**The electron affinity and band gap of films that contain oxygen**

This table gives calculated values of the electron affinity and band gap for 7 films that contain oxygen. The calculations were carried out with revPBE in VASP. The atomic positions and cell shapes were optimized in advance with another method, PBEsol.

| crystal | crystal structure | film | electron affinity (eV) | band gap (eV) |
|---|---|---|---|---|
| YAlO3(100) | Pnma | 8.0 Å | 2.546 | 3.575 |
| LaTaO4(001) | P2_1/c | 7.6 Å | 1.432 | 4.106 |
| HfSiO4(010) | Cmmm | 13.0 Å | 5.482 | 1.583 |
| CaLi2SiO4(100) | I-42m | 12.6 Å | 2.647 | 4.085 |
| TiO2(001) | Pbcn | 9.8 Å | 4.245 | 2.603 |
| HfSnO4(010) | P2_1/m | 6.9 Å | 3.765 | 2.873 |
| GaInO3(0001) | R-3 | 18.8 Å | 4.186 | 1.812 |

The largest band gap in the table belongs to LaTaO4(001) (4.106 eV), while HfSiO4(010) has the smallest (1.583 eV). The band gap and the electron affinity tend to move in opposite directions: most crystals with a larger band gap have a smaller electron affinity. A case that does not fit is that of CaLi2SiO4(100) and YAlO3(100). The band gap is 4.085 eV for CaLi2SiO4(100) and 3.575 eV for YAlO3(100), and the electron affinity is 2.647 eV and 2.546 eV, so the crystal with the larger band gap here has the larger electron affinity.